The density of states near the Fermi level, lattice parameter a and Fermi velocity given here for 6 crystals of the CdI2 type that contain silicon came from PBE calculations run in VASP 6.6.1.

```
crystal  DOS within 0.2 eV of the Fermi level (states/eV per atom)   a (Å)  mean Fermi velocity (×10⁵ m/s)
MgSi2                                                          0.2  3.7057                           8.744
CaSi2                                                          0.2  3.8927                           6.358
SrSi2                                                          0.2  3.9853                           6.129
LiSi2                                                          0.4  3.8120                           5.536
Nb2Si                                                          0.5  3.3951                           5.459
Ta2Si                                                          0.4  3.3323                           4.598
```

Of all entries, SrSi2 had the largest lattice parameter a, at 3.9853 Å, and Ta2Si the smallest, at 3.3323 Å. Where the density of states near the Fermi level was higher, the lattice parameter a was mostly smaller. An example that did not follow was LiSi2 against MgSi2. The density of states near the Fermi level was 0.4 states/eV per atom for LiSi2 and 0.2 states/eV per atom for MgSi2, yet the lattice parameter a of LiSi2 (3.8120 Å) was larger than that of MgSi2 (3.7057 Å). For the series MgSi2 3.7057 Å, CaSi2 3.8927 Å, SrSi2 3.9853 Å, where one element was replaced by the next heavier one in its group each time, the lattice parameter a rose throughout.